We calculated the band gaps of 17 crystals that contain zinc with HSE06, using VASP, and the results are given below. Structural relaxation had been done separately, with PBEsol. The mean atomic mass was derived from the formula rather than computed.

```
crystal	structure	mean atomic mass (u)	band gap (eV)
TiZnO3	R-3	32	4.749
MgZnFeH6	F-43m	17	3.983
ZnHF	half-Heusler	28	3.504
Zn4CdS5	I-4m2	53	3.067
MgZn5O6	R3	37	2.910
MgZn2CdS4	R3m	49	2.857
ZnAlAsS	R3m	50	2.235
K4ZnCd3O6	P1	47	2.176
Zn3Te2Se	Imm2	88	2.124
Zn4S3O	P3m1	47	2.031
Zn3CdHgS5	R3m	67	1.851
ZrZnAg2Se4	I-42m	86	1.851
Mg3ZnHg2O6	C2	53	1.756
ZnCd2Te3	I-4m2	112	1.743
ZnCdSn2As4	I-4	89	0.516
ZnHgO2	P3m1	74	0.407
ZnHg7Te5Se3	R3m	147	0.000
```

For band gap, the extremes were TiZnO3 at 4.749 eV and ZnHg7Te5Se3 at 0.000 eV. Crystals with a larger band gap mostly had a lower mean atomic mass.

A counterexample was Zn4CdS5 compared with K4ZnCd3O6. Its band gap of 3.067 eV exceeded the 2.176 eV of K4ZnCd3O6, but its mean atomic mass of 53 u was higher than the 47 u of K4ZnCd3O6. A further exception appeared when Zn3Te2Se was compared with Mg3ZnHg2O6. Despite the larger band gap of Zn3Te2Se (2.124 eV, against 1.756 eV for Mg3ZnHg2O6), the mean atomic mass of Zn3Te2Se came out higher: 88 u for Zn3Te2Se and 53 u for Mg3ZnHg2O6.